### Computed effective hole mass, band gap and effective electron mass across crystals that contain zinc

For 13 crystals that contain zinc, the table gives the effective hole mass, band gap and effective electron mass. These are calculated values, obtained with r2SCAN in VASP. Be aware that the structures were not relaxed with the same method. The relaxation was done earlier with PBE. No calculation is behind the mean atomic mass. It is fixed by the composition given in the formula.

<table>
<tr><th>crystal</th><th>structure</th><th>hole mass (mₑ)</th><th>band gap (eV)</th><th>mean atomic mass (u)</th><th>electron mass (mₑ)</th></tr>
<tr><td>Zn4PbS5</td><td>I-4m2</td><td>0.451</td><td>1.5</td><td>63</td><td>0.8</td></tr>
<tr><td>Zn3PbS4</td><td>R3m</td><td>0.973</td><td>1.1</td><td>66</td><td>0.7</td></tr>
<tr><td>Y4MgZnSe8</td><td>F-43m</td><td>0.476</td><td>1.2</td><td>77</td><td>0.3</td></tr>
<tr><td>MgZn5O6</td><td>Cm</td><td>0.695</td><td>1.5</td><td>37</td><td>0.2</td></tr>
<tr><td>MgZn4O5</td><td>R3m</td><td>0.685</td><td>1.4</td><td>37</td><td>0.2</td></tr>
<tr><td>Zn4CdS5</td><td>I-4m2</td><td>0.402</td><td>2.2</td><td>53</td><td>0.2</td></tr>
<tr><td>Zn4HgS5</td><td>R3m</td><td>0.538</td><td>1.2</td><td>62</td><td>0.2</td></tr>
<tr><td>Zn2Cd3SeS4</td><td>R3m</td><td>0.449</td><td>1.1</td><td>68</td><td>0.1</td></tr>
<tr><td>MgZnCd4O6</td><td>Cm</td><td>0.435</td><td>0.6</td><td>53</td><td>0.1</td></tr>
<tr><td>Zn2AlCuSe4</td><td>I-42m</td><td>0.415</td><td>1.3</td><td>67</td><td>0.1</td></tr>
<tr><td>ZnCdSe2</td><td>P3m1</td><td>0.315</td><td>1.2</td><td>84</td><td>0.1</td></tr>
<tr><td>Zn4CdTe5</td><td>I-4m2</td><td>0.223</td><td>1.4</td><td>101</td><td>0.1</td></tr>
<tr><td>Zn2CdHgSe4</td><td>P-42m</td><td>0.166</td><td>0.7</td><td>95</td><td>0.1</td></tr>
</table>

At 0.973 mₑ, Zn3PbS4 tops the table in effective hole mass, while Zn2CdHgSe4 sits at the bottom with 0.166 mₑ. There is a general tendency for a larger effective hole mass to go with a larger effective electron mass. Do not expect it to hold for every pair. There are exceptions, MgZn5O6 among them. Its effective hole mass (0.695 mₑ) is larger than that of Zn4PbS5 (0.451 mₑ), while its effective electron mass (0.2 mₑ) is smaller than that of Zn4PbS5 (0.8 mₑ). With an effective hole mass of 0.451 mₑ, Zn4PbS5 is close to Zn2Cd3SeS4 at 0.449 mₑ. Their effective electron masses are not close, though, at 0.8 mₑ and 0.1 mₑ. Averaged over the 6 crystals that contain cadmium, the effective hole mass is 0.332 mₑ, compared with 0.605 mₑ for the rest.

A word of caution: whether all of these crystals can be made is not something these calculations show. Some of them have never left the paper.